Calculations with PBE in GPAW gave the substitution energy, change in volume per atom and distance to the site's neighbours of 14 point defects in crystals that contain silicon, which are listed here.

\begin{tabular}{lrrrrr}
\hline
crystal & crystal structure & defect & substitution energy (eV) & change in volume (\%) & mean distance to neighbours (Å) \\
\hline
Si5Sn3 & P3m1 & Mg-doped, cell of 32 atoms & 1.0 & 1.2 & 2.70 \\
SiSn & P3m1 & Sb-doped, cell of 24 atoms & 0.6 & 0.4 & 2.66 \\
Si5Ge & P-3m1 & Bi-doped, cell of 36 atoms & 1.7 & 1.6 & 2.66 \\
Si4Ge & R3m & Sb-doped, cell of 30 atoms & 1.1 & 1.7 & 2.60 \\
SiGe11 & P3m1 & In-doped, cell of 48 atoms & 0.6 & 1.1 & 2.60 \\
CoSi2 & fluorite & Ag-doped, cell of 24 atoms & 2.9 & 3.9 & 2.53 \\
Si3Sn & R3 & Ga-doped, cell of 24 atoms & 0.1 & -1.8 & 2.51 \\
Si3Ge & R-3 & As-doped, cell of 32 atoms & 0.1 & 0.0 & 2.50 \\
SiGe7 & Amm2 & Al-doped, cell of 32 atoms & 0.3 & -0.1 & 2.48 \\
Si3Ge5 & P-43m & Al-doped, cell of 32 atoms & 0.2 & 0.7 & 2.48 \\
NbSiC2 & P6\_3mc & Sc-doped, cell of 32 atoms & -0.7 & 0.7 & 2.16 \\
SiC & P3m1 & Sb-doped, cell of 40 atoms & 4.4 & 2.2 & 2.07 \\
Si3N4 & Fd-3m & Al-doped, cell of 28 atoms & 1.3 & 1.1 & 1.97 \\
Y2SiGeO7 & Cm & N-doped, cell of 33 atoms & 5.1 & 0.8 & 1.73 \\
\hline
\end{tabular}

As a rule, though with exceptions, the crystals with a larger change in volume per atom also have a higher substitution energy. The tendency does not hold for Sb-doped Si4Ge and N-doped Y2SiGeO7. The change in volume per atom of Sb-doped Si4Ge is larger, 1.7 % against 0.8 %, but its substitution energy, 1.1 eV, is lower than that of N-doped Y2SiGeO7, 5.1 eV. The change in volume per atom ranges from -1.8 % for Ga-doped Si3Sn to 3.9 % for Ag-doped CoSi2. The 3 crystals that contain tin have a mean change in volume per atom of -0.1 %, the others one of 1.2 %.

The defect energies refer to neutral defects and to exchange of atoms with the pure elements.